**Crystals of space group Pmmm: minimum direct gap and volume per atom**

Here we turn to 9 crystals of space group Pmmm. Their minimum direct gap and volume per atom, as calculated with PBEsol in Quantum ESPRESSO 7.5, are listed in the table that follows.

<table>
<tr><th>crystal</th><th>minimum direct gap (eV)</th><th>volume per atom (Å³)</th></tr>
<tr><td>Sc2AlInN4</td><td>0.8</td><td>10.9</td></tr>
<tr><td>Zr3HfO8</td><td>3.4</td><td>10.8</td></tr>
<tr><td>NaZnHCl2</td><td>3.3</td><td>16.8</td></tr>
<tr><td>NaZnHBr2</td><td>2.4</td><td>19.4</td></tr>
<tr><td>YScAl2N4</td><td>0.7</td><td>10.9</td></tr>
<tr><td>NaZnHF2</td><td>4.1</td><td>11.0</td></tr>
<tr><td>TiSi2SnO8</td><td>1.4</td><td>9.6</td></tr>
<tr><td>NaZnHI2</td><td>1.1</td><td>23.7</td></tr>
<tr><td>Hf3TiO8</td><td>1.7</td><td>10.3</td></tr>
</table>

Within this set of crystals, the volume per atom and the minimum direct gap vary without any clear connection between them. Of the crystals in the table, NaZnHF2 has the largest minimum direct gap, 4.1 eV, and YScAl2N4 the smallest, 0.7 eV. Although the volume per atom of YScAl2N4, 10.9 Å³, is close to that of NaZnHF2, 11.0 Å³, the minimum direct gap of the two is clearly different: 0.7 eV against 4.1 eV.